**Fermi velocity, mean nearest-neighbour distance and formation energy for a set of crystals of space group P3m1**

Below you will find 9 crystals of space group P3m1 with their Fermi velocity, mean nearest-neighbour distance and formation energy, all of them computed with PBE in CP2K 2026.2.

| crystal | mean Fermi velocity (×10⁵ m/s) | mean nearest-neighbour distance (Å) | formation energy (eV/atom) |
|---|---|---|---|
| MnFeNi | 2.70 | 2.4015 | 0.12 |
| MoGeSnC | 4.03 | 2.1784 | 0.84 |
| TiMoC | 2.01 | 2.1219 | -0.49 |
| AlWCN | 3.99 | 1.9648 | -0.28 |
| TiNbCN | 3.23 | 2.2020 | -0.73 |
| NiCuRu2 | 3.08 | 2.5624 | 0.11 |
| RuWC2 | 2.99 | 1.9888 | 0.52 |
| NbWSiC | 2.86 | 2.3128 | -0.15 |
| TaGeSnC | 4.23 | 2.2322 | 0.74 |

Of all the crystals here, NiCuRu2 has the largest mean nearest-neighbour distance (2.5624 Å), while AlWCN has the smallest (1.9648 Å). Knowing the Fermi velocity of one of these crystals doesn't tell you much about its mean nearest-neighbour distance.